# Results for crystals that contain sodium: effective hole mass and volume per atom

Calculations with PBEsol, carried out in the unnamed code, provided the effective hole mass and volume per atom of the 10 crystals that contain sodium given in the table.

| crystal | hole mass (mₑ) | volume per atom (Å³) |
|---|---|---|
| Na2TeO3 (Pma2) | 1.8 | 15.8 |
| NaBiS2 (I4_1/amd) | 0.1 | 22.9 |
| NaAgCl2 (P4/mmm) | 0.6 | 20.8 |
| NaLiIn4Ag2S8 (C2) | 0.5 | 24.1 |
| NaLi2C3 (Imm2) | 2.6 | 14.3 |
| Na2MoO4 (spinel) | 6.3 | 13.4 |
| KNa2LiO2 (I4mm) | 2.4 | 16.2 |
| Na3Sb (P6_3/mmc) | 0.2 | 28.9 |
| NaLi3H8N4 (C2) | 2.8 | 8.8 |
| BaNa3Sr2P3 (Amm2) | 0.3 | 25.6 |

Where the effective hole mass is larger, the volume per atom is mostly smaller. One deviation from the trend is found when BaNa3Sr2P3 is compared with NaBiS2: with a larger effective hole mass (0.3 mₑ against 0.1 mₑ), BaNa3Sr2P3 nevertheless has a volume per atom that is larger (25.6 Å³ against 22.9 Å³). The 3 crystals that contain oxygen have a mean effective hole mass of 3.5 mₑ, whereas the mean for the remaining crystals is 1.0 mₑ.